We ran MACE-MPA-0 calculations in MACE for 8 films that contain ruthenium, and the table shows the resulting surface energy and mean nearest-neighbour distance.

```
crystal        crystal structure    film  surface energy (J/m²)  mean nearest-neighbour distance (Å)
CaRuO3(100)                 Pnma   5.5 Å                    1.1                                2.006
VRuN(100)                  I-4m2   8.1 Å                    1.4                                1.964
Al6CuRu2(100)               C2/m  16.7 Å                    1.4                                2.582
NiRuGe2(010)              Pmc2_1  18.5 Å                    2.1                                2.418
Al3Ru4Mo(100)             I4/mmm   4.2 Å                    2.3                                2.578
CoRuSi2(100)                P2_1   9.1 Å                    2.4                                2.322
RuB2(100)                   Pmmn   8.5 Å                    2.4                                1.867
Co2RhRu(110)              P4/mmm   5.6 Å                    2.4                                2.523
```

For these crystals, mean nearest-neighbour distance and surface energy vary largely independently of each other. For Al6CuRu2(100) and Al3Ru4Mo(100) the mean nearest-neighbour distance is almost the same (2.582 Å versus 2.578 Å), yet the surface energy of Al6CuRu2(100) is 1.4 J/m² and that of Al3Ru4Mo(100) is 2.3 J/m².